For 11 crystals of space group P4mm, the following table gives the formation energy and degree of spin polarisation near the Fermi level as calculated with PBEsol in VASP 6.6.1.

| crystal | formation energy (eV/atom) | degree of spin polarisation (%) |
|---|---|---|
| MnFe2Co | 0.03 | 49 |
| AlCoNiCu | −0.13 | 54 |
| YFeBC | −0.20 | 55 |
| KLaTaFeO6 | −2.59 | 53 |
| InCoCu2 | 0.15 | 24 |
| Mn2Fe3Ni3Pd2 | 0.02 | 50 |
| Zn2Fe3Co3C2 | −0.05 | 69 |
| Mg2Fe3Co3C2 | −0.07 | 68 |
| CdFeNiPb | 0.38 | 60 |
| ZnFeNiPb | 0.28 | 60 |
| FeNiHgPb | 0.40 | 58 |

No crystal here goes above the formation energy of FeNiHgPb, which is 0.40 eV/atom, or below that of KLaTaFeO6, which is −2.59 eV/atom. The degree of spin polarisation near the Fermi level does not follow the formation energy in any obvious way across this set of crystals.